**Computed ionisation energy, electron affinity and minimum direct gap for films that contain oxygen**

We calculated the ionisation energy, electron affinity and minimum direct gap of 7 films that contain oxygen with r2SCAN+rVV10 as implemented in VASP 6.6.1, and the table that follows reports the values obtained. The crystal structures were taken from an earlier relaxation with LDA.

| crystal | crystal structure | film | ionisation energy (eV) | electron affinity (eV) | minimum direct gap (eV) |
|---|---|---|---|---|---|
| RbLiO(11-20) | P6_3/mmc | 6.8 Å | 2.003 | 0.65 | 1.352 |
| KNO3(010) | Pnma | 10.6 Å | 6.471 | 3.54 | 2.935 |
| LiNb2HO6(0001) | – | 9 Å, H at the surface | 8.242 | 4.38 | 3.954 |
| Ta2O5(010) | Cmmm | 6.5 Å | 5.856 | 3.43 | 3.500 |
| MgO(110) | zinc blende | 11.2 Å | 5.786 | 2.25 | 3.762 |
| TiO2(110) | I4_1/amd | 6.6 Å | 6.758 | 4.12 | 2.642 |
| SiO2(001) | P4_12_12 | 8.5 Å | 8.226 | 3.90 | 4.379 |

On the whole, the ionisation energy is higher where the electron affinity is larger, even if not every pair of crystals follows this pattern. One pair that departs from this trend is TiO2(110) and SiO2(001). Although the electron affinity of TiO2(110) is larger (4.12 eV compared with 3.90 eV), its ionisation energy of 6.758 eV is lower than the 8.226 eV found for SiO2(001). The calculated ionisation energy reaches its largest value for LiNb2HO6(0001), namely 8.242 eV, and its smallest for RbLiO(11-20), namely 2.003 eV.